**Values of gap between filled and empty levels, maximum atomic spin moment, substitution energy and change in volume per atom in gold-doped crystals that contain oxygen**

The table covers 10 gold-doped crystals that contain oxygen. Their gap between filled and empty levels, maximum atomic spin moment, substitution energy and change in volume per atom were obtained from calculations with PBEsol in the unnamed code.

\begin{tabular}{lrrrrrr}
\hline
crystal & crystal structure & defect & gap between filled and empty levels (eV) & max. spin moment of an atom (μB) & substitution energy (eV) & change in volume (\%) \\
\hline
BiFeO3 & R3c & Au-doped, cell of 40 atoms & 0.29 & 3.5 & 3.99 & 2.1 \\
MnNiHO3 & Cmc2\_1 & Au-doped, cell of 24 atoms & 0.49 & 3.2 & 4.06 & 3.2 \\
In2O3 & R-3c & Au-doped, cell of 30 atoms & 0.00 & 0.8 & 5.38 & 0.3 \\
MgCdSiSnO6 & R3 & Au-doped, cell of 40 atoms & 0.00 & 0.4 & 7.88 & 3.2 \\
Mg2ZnO3 & P2/m & Au-doped, cell of 48 atoms & 0.22 & 0.4 & 4.90 & 2.0 \\
TiO2 & I4\_1/amd & Au-doped, cell of 30 atoms & 0.32 & 0.4 & 11.14 & 2.4 \\
ZrO2 & P2\_1/c & Au-doped, cell of 24 atoms & 0.31 & 0.3 & 12.19 & 0.4 \\
Ca2SnO4 & Pbam & Au-doped, cell of 28 atoms & 0.15 & 0.3 & 5.54 & 0.0 \\
HfSiO4 & I4\_1/amd & Au-doped, cell of 48 atoms & 0.05 & 0.3 & 14.16 & 0.0 \\
Si2N2O & Cmc2\_1 & Au-doped, cell of 40 atoms & 0.37 & 0.2 & 9.97 & 1.3 \\
\hline
\end{tabular}

In the table, Au-doped BiFeO3 has the lowest substitution energy, 3.99 eV, and Au-doped HfSiO4 the highest, 14.16 eV. A higher substitution energy mostly goes with a smaller maximum atomic spin moment. Compare Au-doped TiO2 and Au-doped Ca2SnO4: substitution energy 11.14 eV and 5.54 eV, maximum atomic spin moment 0.4 μB and 0.3 μB. Despite the higher substitution energy, Au-doped TiO2 has the larger maximum atomic spin moment. Au-doped ZrO2 and Au-doped Si2N2O also depart from the trend. The substitution energy of Au-doped ZrO2 is higher, 12.19 eV compared with 9.97 eV, but its maximum atomic spin moment of 0.3 μB is larger than the 0.2 μB of Au-doped Si2N2O. The 3 crystals that contain silicon have a mean substitution energy of 10.67 eV. For the others, the mean is 6.74 eV. Charge state: neutral. Reservoir for exchanged atoms: the pure elements.